Crystals with the rock-salt structure, Young's modulus, formation energy and lattice parameter a from calculation

Calculations with PET-OMAD-S in UPET give the Young's modulus, formation energy and lattice parameter a of the 13 crystals with the rock-salt structure shown in the table.

| crystal | Young's modulus (GPa) | formation energy (eV/atom) | a (Å) |
|---|---|---|---|
| TiN | 417.11 | -1.9668 | 4.20 |
| GaN | 384.67 | -0.1810 | 4.22 |
| TaN | 402.85 | -1.0847 | 4.37 |
| ScN | 379.63 | -2.1059 | 4.47 |
| HfC | 388.78 | -1.0112 | 4.61 |
| GaP | 82.33 | -0.0623 | 5.09 |
| PdSe | 70.52 | -0.2699 | 5.19 |
| ScP | 150.05 | -1.5531 | 5.25 |
| GeS | 93.81 | -0.2798 | 5.34 |
| ScAs | 129.10 | -1.4186 | 5.41 |
| ScSb | 92.57 | -0.9931 | 5.80 |
| ScBi | 87.70 | -0.7424 | 5.94 |
| CsBr | 14.36 | -1.8911 | 7.19 |

Of the crystals listed, TiN has the highest Young's modulus (417.11 GPa) and CsBr the lowest Young's modulus (14.36 GPa). Crystals with a higher Young's modulus generally have a smaller lattice parameter a. ScAs departs from this: its Young's modulus is higher than that of GaP (129.10 GPa against 82.33 GPa), yet its lattice parameter a is larger (5.41 Å against 5.09 Å). The Young's modulus averages 396.06 GPa among the 4 crystals that contain nitrogen and 123.25 GPa among the rest. The Young's modulus decreases steadily down the group: ScN 379.63 GPa, ScP 150.05 GPa, ScAs 129.10 GPa, ScSb 92.57 GPa, ScBi 87.70 GPa.